In the following table, 8 films with (110) faces are compared by their ionisation energy and minimum direct gap, as calculated with r2SCAN in VASP. The geometries come from an earlier relaxation with PBE.

| crystal | crystal structure | film | ionisation energy (eV) | minimum direct gap (eV) |
|---|---|---|---|---|
| SiO2(110) | I-4 | 12.5 Å | 8.5 | 4.289 |
| BN(110) | zinc blende | 11.5 Å | 6.9 | 3.575 |
| Ta2O5(110) | Cmmm | 14.9 Å | 6.8 | 3.202 |
| CdBiS2Br(110) | C2/m | 7.8 Å | 6.5 | 2.371 |
| CdS(110) | zinc blende | 16.7 Å | 6.3 | 1.780 |
| SiGe(110) | zinc blende | 11.9 Å, H-capped | 4.7 | 1.257 |
| CaO(110) | rock salt | 6.8 Å | 3.9 | 2.724 |
| ScN(110) | rock salt | 9.6 Å | 3.5 | 1.159 |

As a rule, though with some exceptions, the minimum direct gap is larger for crystals whose ionisation energy is higher. Compared with CaO(110), CdS(110) has a higher ionisation energy (6.3 eV versus 3.9 eV) but a smaller minimum direct gap (1.780 eV versus 2.724 eV), contrary to the general pattern.